Comparing substitution energy, change in volume per atom and distance to the site's neighbours across point defects in crystals that contain phosphorus

I calculated the substitution energy, change in volume per atom and distance to the site's neighbours of 10 point defects in crystals that contain phosphorus with MACE-MPA-0. The program used was MACE 0.3.16. The results are collected in the table.

```
crystal     crystal structure                                                                defect  substitution energy (eV)  change in volume (%)  mean distance to neighbours (Å)
Ga2PN                   P-4m2                                             C-doped, cell of 32 atoms                      1.58                   0.0                           2.0499
BaLiP                   P-62m                                            Se-doped, cell of 27 atoms                     −1.20                   0.7                           3.0992
NiSi3P4                  Fmm2  As-doped, +0.75% biaxial strain in the (110) plane, cell of 32 atoms                      1.12                   0.8                           2.4048
Sc8P3I3                  C2/m                                            Te-doped, cell of 28 atoms                     −0.81                   0.4                           2.8701
Al3GaAs2P2                 Pm                                            Pb-doped, cell of 32 atoms                      1.71                   2.1                           2.6932
NbAsP                    C2/m                                            Se-doped, cell of 36 atoms                      0.35                   0.8                           2.3222
AlTlAsP                   R3m                                            Cd-doped, cell of 32 atoms                     −0.37                  −0.4                           2.5745
GaIn3P4                  Amm2                                            Cd-doped, cell of 32 atoms                      0.26                  −0.2                           2.5702
Al5As2P3                  R3m                                            Sn-doped, cell of 30 atoms                      1.94                   1.7                           2.6441
Al5AsP4                   R3m                                            Ge-doped, cell of 30 atoms                      1.87                   1.4                           2.4606
```

When the substitution energy is higher, the change in volume per atom is usually larger too. One exception can be seen when Cd-doped GaIn3P4 is compared with Se-doped BaLiP. Cd-doped GaIn3P4 has the higher substitution energy, 0.26 eV against −1.20 eV. But its change in volume per atom is smaller, −0.2 % against 0.7 %. Of all crystals in the table, Sn-doped Al5As2P3 has the highest substitution energy, at 1.94 eV. Se-doped BaLiP has the lowest substitution energy, at −1.20 eV. Of the crystals in the table, 4 contain aluminium. Their mean substitution energy is 1.29 eV. The mean substitution energy of all others is 0.22 eV.

We consider only neutral defects. Each energy assumes that atoms are exchanged with the pure elements.